Listed are 8 films that contain scandium with their mean nearest-neighbour distance and surface energy, as calculated with PET-OMAD-S in UPET.

```
crystal            crystal structure    film  mean nearest-neighbour distance (Å)  surface energy (J/m²)
ScGaInN3(100)                 P2_1/m  11.1 Å                               2.0910                   2.56
ScAlN2(11-20)                    R3m   8.2 Å                               1.9101                   1.51
YSc4N5(010)                     Immm   9.2 Å                               2.2000                   1.23
LuScPt2Bi2(11-20)                R3m   9.3 Å                               2.7117                   1.08
Sc2GaN3(010)                    Immm   6.8 Å                               2.1602                   1.08
Sc2SeS2(100)                   I-4m2   5.7 Å                               2.4251                   0.57
Ba2ScTaS6(11-20)                 R-3  10.6 Å                               2.5149                   0.53
ScSn3(0001)                 P6_3/mmc  11.3 Å                               3.0874                   0.39
```

Of the crystals listed, ScSn3(0001) has the largest mean nearest-neighbour distance (3.0874 Å) and ScAlN2(11-20) the smallest mean nearest-neighbour distance (1.9101 Å). Crystals with a higher surface energy mostly have a smaller mean nearest-neighbour distance. Against this tendency, LuScPt2Bi2(11-20) has a higher surface energy than Sc2SeS2(100) (1.08 J/m² against 0.57 J/m²) and still a larger mean nearest-neighbour distance (2.7117 Å against 2.4251 Å).